Below you will find 9 crystals of three elements. Their elastic constant C44 and elastic constant C33 were computed with PET-MAD-S 1.6 in UPET.

```
crystal	C44 (GPa)	C33 (GPa)
CaHgI3 (R3c)	6.67	23.2
NaAgCl2 (R-3m)	13.35	49.0
LiBiF6 (R-3)	22.88	59.4
Al2InBi3 (P3m1)	19.41	82.8
BaMo3Te3 (P6_3/m)	30.76	129.2
InBSb2 (P3m1)	27.30	140.9
Ag3Au2Pd3 (P4mm)	52.08	155.5
Zr2HfN3 (P-3m1)	170.36	338.6
CuScO2 (P6_3/mmc)	24.35	411.3
```

Crystals with a higher elastic constant C33 tend to have a higher elastic constant C44 as well, though not in every case. Compare CuScO2 with BaMo3Te3: CuScO2 has a higher elastic constant C33 (411.3 GPa versus 129.2 GPa), and still its elastic constant C44 of 24.35 GPa is lower than the 30.76 GPa of BaMo3Te3. Zr2HfN3 comes out on top in elastic constant C44, at 170.36 GPa, while CaHgI3 sits at the bottom with 6.67 GPa.